Surface energy and mean nearest-neighbour distance in a set of films that contain indium

For 19 films that contain indium, the surface energy and mean nearest-neighbour distance were calculated with PET-MAD-S 1.6, using UPET 0.3.1, and are listed in the table.

| crystal | crystal structure | film | surface energy (J/m²) | mean nearest-neighbour distance (Å) |
|---|---|---|---|---|
| InTl(10-10) | R-3m | 4.0 Å | 0.397 | 3.0563 |
| GaIn3Te4(100) | I-42m | 8.3 Å | 0.162 | 2.8556 |
| GaInSe2(110) | P4/mmm | 8.6 Å | 0.317 | 2.8034 |
| InAg3(11-20) | P-6m2 | 4.6 Å | 0.818 | 2.7981 |
| GaIn2Sb2As(010) | Imm2 | 8.6 Å | 0.386 | 2.7792 |
| Al2GaInSb4(11-20) | R3m | 6.6 Å | 0.582 | 2.6710 |
| InAs(110) | zinc blende | 10.8 Å | 0.574 | 2.6258 |
| In5SbAs2P2(100) | I-4m2 | 8.6 Å | 0.565 | 2.5935 |
| GaInBiAs(11-20) | R3m | 8.9 Å | 0.452 | 2.5647 |
| In5As2P3(010) | Cm | 6.4 Å | 0.714 | 2.5561 |
| AlIn3As4(010) | Cm | 6.3 Å | 0.671 | 2.5402 |
| GaInAsP(11-20) | R3m | 8.3 Å | 0.672 | 2.4129 |
| Al2GaIn2P5(11-20) | R3m | 6.0 Å | 0.866 | 2.3724 |
| AlGa2InP4(010) | Cm | 3.9 Å | 0.641 | 2.3169 |
| InBAs2(11-20) | R3m | 5.7 Å | 0.291 | 2.1405 |
| GaIn2N3(100) | I-4m2 | 5.2 Å | 1.646 | 2.0042 |
| AlIn2N3(100) | Cmc2_1 | 5.1 Å | 1.693 | 1.9574 |
| AlGaInN3(010) | Cm | 9.8 Å | 1.784 | 1.9073 |
| GaInF6(11-20) | R-3 | 5.2 Å | 0.834 | 1.8579 |

As a rule, the surface energy is lower where the mean nearest-neighbour distance is larger, though the trend is not strict. Compare InAg3(11-20) with InBAs2(11-20): the mean nearest-neighbour distance is 2.7981 Å for InAg3(11-20) and 2.1405 Å for InBAs2(11-20), so InAg3(11-20) has the larger mean nearest-neighbour distance. Its surface energy, however, is higher, 0.818 J/m² against 0.291 J/m². On average, the surface energy is 1.708 J/m² for the 3 crystals that contain nitrogen, and 0.559 J/m² for the rest.